The effective hole mass, band gap and effective electron mass given here for 11 crystals that contain aluminium come from r2SCAN calculations in GPAW. Geometries come from a prior relaxation with PBEsol. Mean atomic masses follow from the formulas, not from the calculations.

| crystal | hole mass (mₑ) | band gap (eV) | electron mass (mₑ) | mean atomic mass (u) |
|---|---|---|---|---|
| GaAl3N4 (Cm) | 0.68 | 4.2 | 0.283 | 25.8 |
| Sc2AlN3 (I-4m2) | 4.66 | 2.5 | 0.682 | 26.5 |
| ScAl2InO6 (P-3m1) | 1.61 | 3.6 | 0.468 | 31.0 |
| AlBAsN (P3m1) | 0.30 | 0.8 | 0.261 | 31.7 |
| Y2Al3GaIn2O12 (R3) | 1.75 | 3.9 | 0.371 | 37.5 |
| LuAl2GaO6 (R3) | 3.09 | 4.7 | 0.384 | 39.5 |
| Al4As3P (Amm2) | 0.29 | 1.7 | 0.304 | 45.5 |
| AlGaIn2S6 (P-6m2) | 1.03 | 0.8 | 0.158 | 51.9 |
| AlGaSe3 (Pmn2_1) | 0.93 | 1.1 | 0.225 | 66.7 |
| Al2GaInSe6 (R3) | 0.51 | 0.8 | 0.082 | 71.2 |
| Al2HgTe4 (I-4) | 0.28 | 1.5 | 0.283 | 109.3 |

Sc2AlN3 has the largest effective electron mass in the table (0.682 mₑ), Al2GaInSe6 the smallest effective electron mass (0.082 mₑ). Effective electron mass and band gap tend to rise together: a larger effective electron mass mostly means a larger band gap. Sc2AlN3 is an exception: its effective electron mass is larger than that of GaAl3N4 (0.682 mₑ against 0.283 mₑ), yet its band gap is smaller (2.5 eV against 4.2 eV). The 6 crystals that contain gallium have a mean effective electron mass of 0.251 mₑ, the others one of 0.400 mₑ.